CP2K calculations at the LDA level gave the band gaps of 6 crystals that contain aluminium shown in the table. All structures used here had previously been relaxed with rev-vdW-DF2. The column of mean atomic mass is derived from the formula of each crystal rather than calculated.

```
crystal     structure  mean atomic mass (u)  band gap (eV)
AlB2N3           C2/m                 15.10          2.784
AlB2P3           Cmcm                 23.59          0.486
ScAl2BN4         P3m1                 20.72          0.381
Al4B2As3N3       P3m1                 33.03          0.000
AlInB2N4         P3m1                 27.43          0.000
Al4B2Sb3N3       P3m1                 44.74          0.000
```

For most crystals in the table, a higher mean atomic mass corresponds to a smaller band gap. AlB2P3 has a higher mean atomic mass than ScAl2BN4 (23.59 u against 20.72 u), but its band gap is larger (0.486 eV against 0.381 eV). The band gaps obtained with LDA are generally smaller than those from measurements. These results do not indicate whether every listed crystal can be made. Some of the crystals exist only on paper.